Point defects in crystals that contain oxygen: substitution energy, distance to the site's neighbours, density of states near the Fermi level and change in volume per atom

Below are 6 point defects in crystals that contain oxygen. For each, substitution energy, distance to the site's neighbours, density of states near the Fermi level and change in volume per atom were calculated with PBE, using VASP.

```
crystal       crystal structure                      defect  substitution energy (eV)  mean distance to neighbours (Å)  DOS within 0.4 eV of the Fermi level (states/eV per atom)  change in volume (%)
PtRhO4                     Cmmm  Fe-doped, cell of 24 atoms                      -2.2                            1.914                                                        0.6                 -2.60
LiTiO2                   P4/mmm   F-doped, cell of 32 atoms                       0.4                            2.177                                                        0.3                  0.98
TiO                       Pm-3m   F-doped, cell of 24 atoms                       0.1                            2.232                                                        0.6                  1.73
TiIrO4                     Cmmm  In-doped, cell of 24 atoms                      -1.7                            2.142                                                        0.4                  2.37
Ba2LaTaCu2O8             P4/mmm   F-doped, cell of 28 atoms                      -1.0                            2.135                                                        0.1                  3.11
NaTiO2                     R-3m  Zr-doped, cell of 28 atoms                      -0.4                            2.124                                                        0.3                  3.65
```

Crystals with a larger distance to the site's neighbours mostly have a higher substitution energy as well. Compare In-doped TiIrO4 and Zr-doped NaTiO2. For In-doped TiIrO4, the distance to the site's neighbours is 2.142 Å, for Zr-doped NaTiO2 it is 2.124 Å. So the distance to the site's neighbours of In-doped TiIrO4 is larger. But the substitution energy of In-doped TiIrO4, -1.7 eV, is lower than that of Zr-doped NaTiO2, -0.4 eV. The defects carry no charge. Their energies assume atoms are exchanged with the pure elements.